# Calculated band gaps of crystals of space group Fd-3m

Calculations with PBE+D3 in CP2K give the band gaps listed below for 7 crystals of space group Fd-3m. All calculations use crystal structures that had previously been relaxed with PBEsol. Unlike the other columns, the mean atomic mass is not calculated but taken from the formula.

| crystal | mean atomic mass (u) | band gap (eV) |
|---|---|---|
| SnTe2 | 124.64 | 0.00 |
| SnSe2 | 92.22 | 0.23 |
| Cd2Bi2O7 | 68.62 | 0.00 |
| SnS2 | 60.94 | 1.13 |
| Cd2As2O7 | 44.24 | 0.00 |
| RbAlO2 | 36.11 | 3.42 |
| Si3N4 | 20.04 | 3.39 |

The series SnS2 1.13 eV, SnSe2 0.23 eV, SnTe2 0.00 eV exchanges one element for the next heavier member of its group. At each step, the band gap becomes smaller. The table shows a tendency for the mean atomic mass to be lower in crystals whose band gap is larger. One exception concerns SnSe2 and Cd2As2O7. The band gap is larger for SnSe2 (0.23 eV) than for Cd2As2O7 (0.00 eV), while the mean atomic mass of SnSe2, at 92.22 u, is higher than that of Cd2As2O7, at 44.24 u.